This table gives calculated band gap, effective hole mass and effective electron mass for 6 crystals that contain tin. The calculations used TASK and were run in GPAW 26.7.0. The crystal structures were relaxed beforehand with r2SCAN+D3(BJ). Mean atomic masses were taken from the formulas rather than calculated.

| crystal | band gap (eV) | hole mass (mₑ) | mean atomic mass (u) | electron mass (mₑ) |
|---|---|---|---|---|
| SnSe2 (CdI2 type) | 1.345 | 0.941 | 92.22 | 0.371 |
| GeSn2Se6 (P-31m) | 1.043 | 0.434 | 87.10 | 0.378 |
| GeSnSe3S (P3m1) | 0.721 | 0.471 | 76.72 | 0.405 |
| Pt3SnS8 (P-3m1) | 1.236 | 1.017 | 80.04 | 0.497 |
| PtSnS4 (P2/m) | 1.439 | 0.902 | 73.67 | 0.573 |
| PtSn3S8 (P-3m1) | 1.839 | 0.743 | 67.31 | 1.361 |

PtSn3S8 has the largest effective electron mass in the table, at 1.361 mₑ. SnSe2 has the smallest effective electron mass, at 0.371 mₑ. Crystals with a larger effective electron mass tend to have a lower mean atomic mass. Pt3SnS8 and GeSnSe3S run the other way. The effective electron mass of Pt3SnS8, at 0.497 mₑ, is larger than the 0.405 mₑ of GeSnSe3S, yet the mean atomic mass of Pt3SnS8 is higher, at 80.04 u against 76.72 u. Crystals that contain selenium (3 of them) average 0.385 mₑ in effective electron mass, against 0.810 mₑ for the remainder.